VASP calculations at the r2SCAN level provide the defect formation energy and density of states near the Fermi level listed here for 10 carbon interstitials.

| crystal | crystal structure | defect | defect formation energy (eV) | DOS within 0.4 eV of the Fermi level (states/eV per atom) |
|---|---|---|---|---|
| Ta2WMoP4 | Amm2 | C interstitial, cell of 25 atoms | 3.60 | 0.30 |
| Ba3Ca | P6_3/mmc | C interstitial, cell of 25 atoms | 0.98 | 1.55 |
| HfN | NiAs type | C interstitial, cell of 37 atoms | 4.53 | 0.23 |
| Pd | P6_3/mmc | C interstitial, cell of 37 atoms | 0.35 | 1.59 |
| Zr3HfCN3 | R3m | C interstitial, cell of 33 atoms | 4.42 | 0.27 |
| HfNbW2C3 | R3m | C interstitial, cell of 29 atoms | −0.21 | 0.32 |
| HfTa2Nb3N6 | Amm2 | C interstitial, cell of 25 atoms | 4.62 | 0.22 |
| Hf2InN | P6_3/mmc | C interstitial, cell of 33 atoms | 1.41 | 0.32 |
| ZrHf2C3 | P-3m1 | C interstitial, cell of 25 atoms | 4.20 | 0.15 |
| TiVC2 | R-3m | C interstitial, cell of 29 atoms | 3.32 | 0.34 |

Where the density of states near the Fermi level is higher, the defect formation energy tends to be lower. One exception is the C interstitial in Ba3Ca: its density of states near the Fermi level is higher than that of the C interstitial in HfNbW2C3 (1.55 states/eV per atom against 0.32 states/eV per atom), yet its defect formation energy is higher (0.98 eV against −0.21 eV). With 4.62 eV, the C interstitial in HfTa2Nb3N6 has the highest defect formation energy listed, while the C interstitial in HfNbW2C3 has the lowest at −0.21 eV. Defect energies refer to neutral defects and to atoms exchanged with the pure elements.